## Calculated distance to the site's neighbours and maximum gap near the Fermi level of gallium-doped crystals

In the table that follows, 15 gallium-doped crystals are listed together with their distance to the site's neighbours and maximum gap near the Fermi level. These values were not measured but calculated, with GFN1-xTB in tblite.

| crystal | crystal structure | defect | mean distance to neighbours (Å) | max. gap near the Fermi level (eV) |
|---|---|---|---|---|
| Si5Ge3 | Cm | Ga-doped, cell of 32 atoms | 2.523 | 0.2 |
| SiGe | P3m1 | Ga-doped, cell of 32 atoms | 2.524 | 0.3 |
| Si7Ge3 | R3m | Ga-doped, cell of 30 atoms | 2.535 | 0.3 |
| Si5Ge6Sn | C2 | Ga-doped, cell of 48 atoms | 2.545 | 0.3 |
| Mo2SeS3 | R3m | Ga-doped, cell of 24 atoms | 2.492 | 0.6 |
| SiC | Imm2 | Ga-doped, −3% biaxial strain in the (110) plane, cell of 32 atoms | 2.029 | 1.1 |
| Si2GeC3 | P3m1 | Ga-doped, cell of 24 atoms | 2.105 | 1.2 |
| Si5SnC6 | Cm | Ga-doped, cell of 24 atoms | 2.066 | 1.6 |
| Si4SnC5 | P3m1 | Ga-doped, cell of 30 atoms | 2.110 | 1.9 |
| BP | zinc blende | Ga-doped, cell of 54 atoms | 2.235 | 1.9 |
| Si3SnC4 | P-43m | Ga-doped, cell of 32 atoms | 2.076 | 2.0 |
| GeC | P3m1 | Ga-doped, cell of 30 atoms | 2.074 | 2.9 |
| Si2GeN4 | Cc | Ga-doped, cell of 28 atoms | 1.966 | 3.5 |
| Si5GeN8 | I-4 | Ga-doped, cell of 28 atoms | 1.980 | 3.5 |
| SiN2 | Pa-3 | Ga-doped, cell of 24 atoms | 2.056 | 5.2 |

The largest distance to the site's neighbours in the table was that of Ga-doped Si5Ge6Sn, 2.545 Å, and the smallest was that of Ga-doped Si2GeN4, 1.966 Å. The maximum gap near the Fermi level and the distance to the site's neighbours largely ran against each other: a larger maximum gap near the Fermi level usually came with a smaller distance to the site's neighbours. One exception was Ga-doped Si3SnC4: its maximum gap near the Fermi level was larger than that of Ga-doped SiC (2.0 eV against 1.1 eV), yet its distance to the site's neighbours, 2.076 Å, was larger than the 2.029 Å of Ga-doped SiC. Crystals that contain nitrogen, of which there were 3, had a mean distance to the site's neighbours of 2.001 Å, compared with 2.276 Å for all others.